This table collects calculated minimum direct gap, density and lattice parameter a for 7 crystals of space group R3m that contain phosphorus, obtained with PBEsol+D3 in SIESTA. The mean atomic mass in the table is not a calculated result but follows directly from the formula.

```json
[
  {"crystal": "Al2Ga3P5", "minimum direct gap (eV)": 1.840, "density (g/cm³)": 3.425, "a (Å)": 3.86, "mean atomic mass (u)": 42},
  {"crystal": "AlInAsP", "minimum direct gap (eV)": 1.395, "density (g/cm³)": 4.287, "a (Å)": 4.08, "mean atomic mass (u)": 62},
  {"crystal": "AgBiPCl", "minimum direct gap (eV)": 1.290, "density (g/cm³)": 7.098, "a (Å)": 3.91, "mean atomic mass (u)": 96},
  {"crystal": "Al3In2As3P2", "minimum direct gap (eV)": 0.971, "density (g/cm³)": 4.156, "a (Å)": 4.07, "mean atomic mass (u)": 60},
  {"crystal": "Al4SbAsP2", "minimum direct gap (eV)": 0.749, "density (g/cm³)": 3.311, "a (Å)": 4.02, "mean atomic mass (u)": 46},
  {"crystal": "AlTlAsP", "minimum direct gap (eV)": 0.298, "density (g/cm³)": 5.660, "a (Å)": 4.13, "mean atomic mass (u)": 84},
  {"crystal": "In5As2P3", "minimum direct gap (eV)": 0.179, "density (g/cm³)": 5.119, "a (Å)": 4.22, "mean atomic mass (u)": 82}
]
```

Among these crystals, the lattice parameter a is largest for In5As2P3 (4.22 Å) and smallest for Al2Ga3P5 (3.86 Å). As a tendency, the lattice parameter a decreases as the minimum direct gap increases, so crystals with a larger minimum direct gap mostly show a smaller lattice parameter a. Compared with Al4SbAsP2, AlInAsP has a larger minimum direct gap (1.395 eV against 0.749 eV) but a larger lattice parameter a (4.08 Å against 4.02 Å), which runs against the trend. The 3 crystals that contain indium have a mean lattice parameter a of 4.12 Å, while the others have one of 3.98 Å.